Calculated density and mean nearest-neighbour distance of crystals of three elements

For this exercise I calculated the density and mean nearest-neighbour distance of 13 crystals of three elements with CHGNet 0.3.0, running the chgnet package, and collected the results in the table below.

```
crystal   structure  density (g/cm³)  mean nearest-neighbour distance (Å)
MgBrF      P6_3/mmc              2.9                                2.155
Co2NiSi6       Immm              4.9                                2.309
ZrTiO4           Pc              4.9                                1.929
CaIn2As2   P6_3/mmc              5.0                                2.811
YAlO3          R-3c              5.2                                1.978
SrZn2Sb2      P-3m1              5.5                                2.866
Zr3HfO8        C2/m              6.1                                2.110
SiSn3O8        P2/m              6.2                                1.957
ZnRh2O4      spinel              6.9                                2.046
LiZr2Hf        Pmm2              7.0                                3.061
LaLuO3         P3m1              8.2                                2.295
Hf2TiO6       P-3m1              8.9                                2.123
NbAlRu2      P4/mmm              9.0                                2.650
```

Among these crystals, knowing the mean nearest-neighbour distance tells me little about the density. The mean nearest-neighbour distance ranges from 1.929 Å for ZrTiO4 up to 3.061 Å for LiZr2Hf.